**Crystals that contain fluorine: minimum direct gaps**

For 10 crystals that contain fluorine, the minimum direct gaps were calculated in VASP 6.6.1 at the HSE03 level and are listed in the table. All calculations start from structures relaxed with LDA. Mean atomic masses come directly from the formulas, not from the calculations.

```json
[
  {"crystal": "BaAuTeF (P4/nmm)", "mean atomic mass (u)": 120.22, "minimum direct gap (eV)": 1.238},
  {"crystal": "BaAgTeF (P4/nmm)", "mean atomic mass (u)": 97.95, "minimum direct gap (eV)": 2.451},
  {"crystal": "LiF (rock salt)", "mean atomic mass (u)": 12.97, "minimum direct gap (eV)": 11.950},
  {"crystal": "CsBrF (I4/mmm)", "mean atomic mass (u)": 77.27, "minimum direct gap (eV)": 3.802},
  {"crystal": "LiBrF (I4/mmm)", "mean atomic mass (u)": 35.28, "minimum direct gap (eV)": 1.641},
  {"crystal": "NaBrF (I4/mmm)", "mean atomic mass (u)": 40.63, "minimum direct gap (eV)": 2.125},
  {"crystal": "BaLiTeF (P4/nmm)", "mean atomic mass (u)": 72.72, "minimum direct gap (eV)": 3.206},
  {"crystal": "BaCuTeF (P4/nmm)", "mean atomic mass (u)": 86.87, "minimum direct gap (eV)": 1.622},
  {"crystal": "KF (rock salt)", "mean atomic mass (u)": 29.05, "minimum direct gap (eV)": 8.514},
  {"crystal": "NaF (rock salt)", "mean atomic mass (u)": 20.99, "minimum direct gap (eV)": 8.618}
]
```

LiF has the largest minimum direct gap, at 11.950 eV. BaAuTeF has the smallest, at 1.238 eV. The mean atomic mass and the minimum direct gap tend to move in opposite directions: where the mean atomic mass is higher, the minimum direct gap is usually smaller. CsBrF and LiBrF break the pattern. CsBrF has the higher mean atomic mass, 77.27 u to 35.28 u, but its minimum direct gap is larger, 3.802 eV to 1.641 eV.